**Table of formation energy, density and mean nearest-neighbour distance for crystals that contain nitrogen**

The table lists formation energy, density and mean nearest-neighbour distance for 15 crystals that contain nitrogen. All values were calculated at the LDA level with CP2K.

| crystal | structure | formation energy (eV/atom) | density (g/cm³) | mean nearest-neighbour distance (Å) |
|---|---|---|---|---|
| P3N5 | Imm2 | -0.660 | 3.7 | 1.66 |
| ScGaN2 | R-3m | -1.351 | 5.9 | 2.15 |
| V3Ga3N8 | P-6 | -0.775 | 4.5 | 1.78 |
| Sc6AlInN8 | C2/m | -1.949 | 5.0 | 2.15 |
| ZrCr2MoN4 | P3m1 | -1.063 | 7.9 | 2.06 |
| Sc3AlInN5 | R3m | -1.703 | 5.4 | 2.18 |
| Ge2SiN4 | P2_1/m | -0.808 | 4.8 | 1.76 |
| Ga2BSbN2 | P3m1 | -0.193 | 6.2 | 1.92 |
| ZrMoCN | P3m1 | -0.662 | 7.9 | 2.20 |
| AlIn2PN2 | Cm | -0.414 | 5.3 | 2.06 |
| SiGeN2O | P2_1 | -1.435 | 3.9 | 1.68 |
| InN | rock salt | -0.027 | 8.6 | 2.31 |
| ScAlB2N4 | Pm | -1.368 | 3.7 | 1.64 |
| Al3B3AsN5 | Cm | -0.768 | 3.0 | 1.60 |
| Al3P2N | P3m1 | -0.711 | 2.6 | 2.11 |

Of all entries, InN has the highest density, at 8.6 g/cm³, and Al3P2N the lowest, at 2.6 g/cm³. Crystals with a larger mean nearest-neighbour distance tend to have a higher density.

Al3P2N departs from the tendency relative to Ge2SiN4: mean nearest-neighbour distance 2.11 Å against 1.76 Å, density 2.6 g/cm³ against 4.8 g/cm³. Its density is thus lower although its mean nearest-neighbour distance is larger. Mean nearest-neighbour distance is almost equal for Sc3AlInN5 (2.18 Å) and ZrMoCN (2.20 Å), whereas density is 5.4 g/cm³ and 7.9 g/cm³ respectively.